## Point defects in crystals that contain silicon: maximum atomic spin moment and gap between filled and empty levels

This table lists the maximum atomic spin moment and gap between filled and empty levels of 10 point defects in crystals that contain silicon, calculated with r2SCAN+rVV10 in the unnamed plane-wave code. All calculations start from structures previously relaxed with r2SCAN.

| crystal | crystal structure | defect | max. spin moment of an atom (μB) | gap between filled and empty levels (eV) |
|---|---|---|---|---|
| MgCdSiSnO6 | R3 | Cd-on-Sn antisite, cell of 70 atoms | 0.245 | 0.43 |
| Zn2SiGeAs4 | I-4 | Fe-doped, cell of 32 atoms | 3.314 | 0.00 |
| SiC | P6_3mc | C interstitial, cell of 73 atoms | 0.240 | 0.56 |
| MnSiN2 | Pna2_1 | Sb-doped, cell of 32 atoms | 3.908 | 0.42 |
| SiS2 | – | 4.17% Ga, sheet | 0.134 | 0.00 |
| CaCdSi2O6 | C2/c | Cd vacancy, cell of 39 atoms | 0.251 | 0.00 |
| Si3Ge6SnPb2 | P31m | Pb vacancy, cell of 35 atoms | 0.000 | 0.00 |
| MgZnSiO4 | Imma | B-doped, cell of 56 atoms | 0.101 | 0.00 |
| YScSiO5 | C2 | Y interstitial, cell of 33 atoms | 0.377 | 0.31 |
| SiGe4 | I-4m2 | Mn-doped, cell of 30 atoms | 3.626 | 0.00 |

In this table, the maximum atomic spin moment and the gap between filled and empty levels show no clear relation. Sb-doped MnSiN2 shows the largest maximum atomic spin moment in the set, 3.908 μB, while the Pb vacancy in Si3Ge6SnPb2 shows the smallest, 0.000 μB.